This section turns to 9 films with (001) faces that contain nickel, whose surface energy and mean nearest-neighbour distance were computed with PET-MAD-S 1.6 as implemented in UPET and are listed in the table that follows.

| crystal | crystal structure | film | surface energy (J/m²) | mean nearest-neighbour distance (Å) |
|---|---|---|---|---|
| NiPdGe(001) | P4/nmm | 12.4 Å | 1.2 | 2.4213 |
| NiRhAs(001) | P4/nmm | 12.2 Å | 1.5 | 2.4053 |
| VNi2(001) | Immm | 7.5 Å | 2.8 | 2.4635 |
| NiSi(001) | P2_13 | 6.7 Å | 1.0 | 2.3093 |
| NiGe(001) | Pnma | 8.6 Å | 1.5 | 2.3354 |
| NiSb2(001) | Pnnm | 5.8 Å | 1.0 | 2.4472 |
| TiNiGe(001) | Pnma | 10.5 Å | 2.5 | 2.4272 |
| Ni2RuSi6(001) | Immm | 5.8 Å | 1.8 | 2.3229 |
| LiNiO2(001) | I4_1/amd | 6.2 Å | 1.6 | 1.9085 |

In this table, the mean nearest-neighbour distance and the surface energy do not appear to be related in any clear way.